The following table gives density of states near the Fermi level and work function for 6 films that contain ruthenium. Each value is a calculated one. The method is LDA, and the program is Quantum ESPRESSO. All structures were first relaxed with PBEsol. The calculations here used those structures.

```
crystal         crystal structure                     film  DOS within 0.2 eV of the Fermi level (states/eV per atom)  work function (eV)
Ir2Ru3B10(100)                  –   7 Å, Ir at the surface                                                      0.311               5.519
RuPbO4(100)               P-42_1m                    9.5 Å                                                      0.438               5.651
Al2NiRu(110)               P4/mmm                   10.5 Å                                                      0.520               5.080
ZrRu(110)               CsCl type                   18.3 Å                                                      0.530               4.430
CuRu4(10-10)                    –  12 Å, Cu at the surface                                                      1.025               5.328
Co2Ru(100)                   C2/m                    9.0 Å                                                      1.320               4.878
```

There is an inverse trend between the work function and the density of states near the Fermi level. Crystals with a larger work function mostly show a lower density of states near the Fermi level. An exception is RuPbO4(100). Its work function of 5.651 eV is larger than the 5.519 eV of Ir2Ru3B10(100). Its density of states near the Fermi level of 0.438 states/eV per atom is higher than the 0.311 states/eV per atom of Ir2Ru3B10(100). The lowest density of states near the Fermi level belongs to Ir2Ru3B10(100) (0.311 states/eV per atom). The highest belongs to Co2Ru(100) (1.320 states/eV per atom).